The table lists gap between filled and empty levels and maximum shift of a host atom for 11 point defects in crystals that contain calcium. All values were calculated with PBEsol in Quantum ESPRESSO.

| crystal | crystal structure | defect | gap between filled and empty levels (eV) | max. shift of a host atom (Å) |
|---|---|---|---|---|
| CaB6 | Pm-3m | B interstitial, cell of 57 atoms | 0.00 | 0.8 |
| Ca2BrN | R-3m | Br interstitial, +2.25% biaxial strain in the (0001) plane, cell of 29 atoms | 1.12 | 0.5 |
| Ca6PtO8 | Fm-3m | O interstitial, cell of 31 atoms | 1.69 | 0.4 |
| Ca3PI3 | I4_132 | Cu interstitial, cell of 29 atoms | 0.00 | 0.4 |
| CaTiSiO5 | C2/c | Ca vacancy, cell of 31 atoms | 0.19 | 0.3 |
| CaMgO2 | R-3m | Mg vacancy, cell of 27 atoms | 0.00 | 0.2 |
| Ca2MgCdI2N2 | Cmm2 | Mg-on-Cd antisite, cell of 32 atoms | 0.58 | 0.2 |
| CaTi2PbO6 | P4mm | Pb-on-Ti antisite (site 1 of 2), cell of 40 atoms | 1.96 | 0.2 |
| CaAuAs | P6_3/mmc | Au vacancy, cell of 23 atoms | 0.00 | 0.1 |
| Ca2HN | P-3m1 | N vacancy, cell of 35 atoms | 0.00 | 0.1 |
| CaF2 | fluorite | F vacancy, cell of 47 atoms | 0.88 | 0.0 |

Here the gap between filled and empty levels varies without a clear connection to the maximum shift of a host atom.